### Calculated maximum gap near the Fermi level, change in volume per atom and substitution energy for point defects in crystals that contain silicon

For 6 point defects in crystals that contain silicon, the maximum gap near the Fermi level, change in volume per atom and substitution energy were calculated with PBEsol using the unnamed plane-wave code. The values are given below.

```
crystal    crystal structure                                                                defect  max. gap near the Fermi level (eV)  change in volume (%)  substitution energy (eV)
SiC                 wurtzite  P-doped, −0.75% biaxial strain in the (0001) plane, cell of 36 atoms                                 2.0                  -0.3                     2.219
Ca3SiO                  Imma                                             S-doped, cell of 30 atoms                                 0.2                   5.7                     3.423
GaCuSiSe4                I-4                                            Zn-doped, cell of 35 atoms                                 1.5                  -0.2                     0.612
SiO2                  rutile                                            Cd-doped, cell of 48 atoms                                 4.8                   4.0                    10.379
CdSiP2                 I-42d                                            Ni-doped, cell of 40 atoms                                 0.8                  -2.3                     0.666
Si3N4                   P31c                                            Ga-doped, cell of 28 atoms                                 4.6                   2.1                     3.859
```

Of all entries, S-doped Ca3SiO has the largest change in volume per atom, at 5.7 %, while Ni-doped CdSiP2 has the smallest change in volume per atom, at -2.3 %. Change in volume per atom and substitution energy follow each other loosely: the crystals with a larger change in volume per atom are mostly those with a higher substitution energy. Exceptions exist, such as S-doped Ca3SiO compared with Cd-doped SiO2. The change in volume per atom of S-doped Ca3SiO (5.7 %) is larger than that of Cd-doped SiO2 (4.0 %), but its substitution energy (3.423 eV) is lower than 10.379 eV.